**Crystals of three elements: formation energy, elastic constant C12 and elastic constant C33**

Here are 7 crystals of three elements, each with its formation energy, elastic constant C12 and elastic constant C33 as calculated with PBEsol in VASP 6.6.1.

| crystal | structure | formation energy (eV/atom) | C12 (GPa) | C33 (GPa) |
|---|---|---|---|---|
| AgAuSn | I4/mmm | -0.13 | 94 | 132 |
| TaCo2Ir | P4/mmm | -0.42 | 256 | 444 |
| Co2NF | P-4m2 | -0.46 | 61 | 332 |
| Al5AsP4 | I-4 | -0.54 | 54 | 124 |
| Na3LiO2 | R-3m | -1.14 | 24 | 53 |
| LiScS2 | R-3m | -1.83 | 34 | 93 |
| CaZn2O3 | I-4m2 | -1.91 | 74 | 118 |

The range of formation energy runs from -1.91 eV/atom for CaZn2O3 up to -0.13 eV/atom for AgAuSn. Crystals with a higher elastic constant C33 tend to have a higher formation energy as well. CaZn2O3 and Na3LiO2 are an exception. CaZn2O3 has a higher elastic constant C33 than Na3LiO2 (118 GPa and 53 GPa), but a lower formation energy (-1.91 eV/atom and -1.14 eV/atom).